## Calculated mean nearest-neighbour distance and density of crystals that contain germanium

Using UPET with PET-OMAD-S, mean nearest-neighbour distance and density were computed for 8 crystals that contain germanium, and these values make up the table below. Only the mean atomic mass was obtained without calculation, simply from the formula.

```
crystal    structure  mean nearest-neighbour distance (Å)  mean atomic mass (u)  density (g/cm³)
Si3Ge           Pmma                                2.366                  39.2              3.2
Si5GeN8           Cc                                1.740                  23.2              3.6
Si5Ge6Sn          C2                                2.413                  57.9              4.3
ZnGeAs2         Ama2                                2.419                  72.0              5.3
Ge2Sb2Te5         Cm                                2.846                 114.1              6.3
Ba2GeO4       I4/mmm                                2.151                  58.8              6.6
HfTiSiGe        Cmm2                                2.601                  81.8              8.3
HfGe2           Cmcm                                2.668                 107.9             10.3
```

- At the top of the range stands HfGe2, with a density of 10.3 g/cm³. At the bottom stands Si3Ge, with 3.2 g/cm³.
- If the rows are compared pairwise, the one with the higher mean atomic mass usually also has the higher density.
- Ge2Sb2Te5 runs against this trend. Its mean atomic mass is higher than that of HfTiSiGe (114.1 u against 81.8 u), yet its density is lower (6.3 g/cm³ against 8.3 g/cm³).
- Density is the mean atomic mass divided by the volume per atom. For Ge2Sb2Te5 the volume per atom is 29.85 Å³, against 16.37 Å³ for HfTiSiGe, which is enough to make Ge2Sb2Te5 the less dense crystal even though its atoms are heavier.
- Averaged over the 4 crystals that contain silicon, the density comes to 4.9 g/cm³, compared with 7.1 g/cm³ for the rest.